Results for films with (11-20) faces: band gap, surface energy and ionisation energy

This table holds calculated band gap, surface energy and ionisation energy for 8 films with (11-20) faces. The calculations used PBEsol+D3 and were run in SIESTA.

```
crystal          crystal structure   film  band gap (eV)  surface energy (J/m²)  ionisation energy (eV)
CdTe(11-20)               wurtzite  9.2 Å           1.88                   0.39                   5.352
Zn3Te2Se(11-20)               P3m1  8.5 Å           1.94                   0.49                   5.429
CdS(11-20)                wurtzite  4.1 Å           2.60                   0.57                   6.102
MgZnSe2(11-20)                 R3m  8.2 Å           2.49                   0.67                   6.024
CdO(11-20)                wurtzite  3.6 Å           1.30                   1.10                   6.124
LaAuO2(11-20)                 R-3m  7.8 Å           2.58                   1.10                   4.009
MgGeN2(11-20)                 P3m1  9.6 Å           0.74                   1.50                   4.649
InN(11-20)                wurtzite  9.0 Å           0.51                   1.64                   5.392
```

Of all crystals listed, CdO(11-20) has the highest ionisation energy (6.124 eV) and LaAuO2(11-20) the lowest (4.009 eV). The surface energy does not follow the ionisation energy in any clear way in these data. The mean ionisation energy is 5.859 eV for crystals that contain cadmium, of which there are 3. For the rest it is 5.101 eV.